**Calculated mean nearest-neighbour distance and density of elemental crystals**

We calculated the mean nearest-neighbour distance and density of 13 elemental crystals with r2SCAN+D3(BJ) in VASP. The results are collected in the table below.

| crystal | structure | mean nearest-neighbour distance (Å) | density (g/cm³) |
|---|---|---|---|
| La | fcc | 3.6865 | 6.51 |
| La | hcp | 3.6809 | 6.30 |
| Te | P4/mmm | 3.1570 | 6.68 |
| In | R-3m | 3.1494 | 7.26 |
| Bi | R-3m | 3.0701 | 9.80 |
| Sb | Pm-3m | 3.0647 | 7.02 |
| As | hcp | 2.7321 | 6.24 |
| Zn | hcp | 2.6013 | 7.70 |
| S | Pm-3m | 2.5543 | 3.19 |
| Se | Pbam | 2.3319 | 5.35 |
| As | P4_2/mnm | 2.2743 | 5.52 |
| Se | C222_1 | 2.2647 | 4.47 |
| P | P4_2/mnm | 2.0483 | 2.81 |

The mean nearest-neighbour distance and the density tend to rise together: a larger mean nearest-neighbour distance usually goes with a higher density. La (hcp) and Zn do not follow this tendency. La (hcp) has the larger mean nearest-neighbour distance (3.6809 Å against 2.6013 Å), but its density is lower (6.30 g/cm³ against 7.70 g/cm³).